For 13 crystals that contain arsenic we calculated the volume per atom and band gap with r2SCAN, running VASP 6.6.1, and the results are summarised below. The mean atomic mass is not a calculated result but follows from the formula.

| crystal | structure | volume per atom (Å³) | mean atomic mass (u) | band gap (eV) |
|---|---|---|---|---|
| Mg5CdAs4 | P-42m | 23.7 | 53 | 0.616 |
| Rb2BiAsO6 | Fm-3m | 13.5 | 55 | 0.000 |
| GaAl3As4 | Amm2 | 22.8 | 56 | 1.555 |
| Cu2AsCl | P3m1 | 17.1 | 59 | 0.000 |
| SrBiAsS6 | P312 | 25.9 | 63 | 0.244 |
| Sc3AlGa4As8 | Pm | 25.1 | 65 | 1.101 |
| MoAsP | Cmc2_1 | 15.8 | 67 | 0.000 |
| BeCuSn2As4 | I-4 | 23.0 | 76 | 0.000 |
| In2CdSiAs4 | I-42m | 26.2 | 84 | 0.594 |
| MgIn2SnAs4 | I-42m | 28.0 | 84 | 0.590 |
| Al2In2BiAs3 | Pm | 27.7 | 90 | 0.314 |
| Ag6AsPTe8 | Pm | 30.9 | 111 | 0.000 |
| ErAs | rock salt | 24.2 | 121 | 0.000 |

The largest volume per atom belongs to Ag6AsPTe8 (30.9 Å³), the smallest volume per atom to Rb2BiAsO6 (13.5 Å³). The volume per atom generally follows the mean atomic mass: where one is higher, the other is usually larger. The tendency does not hold for MoAsP against Mg5CdAs4: the mean atomic mass is higher for MoAsP (67 u against 53 u), whereas its volume per atom is smaller (15.8 Å³ against 23.7 Å³). For Rb2BiAsO6 and GaAl3As4 the mean atomic mass is almost equal (55 u, 56 u), whereas the volume per atom is 13.5 Å³ for one and 22.8 Å³ for the other.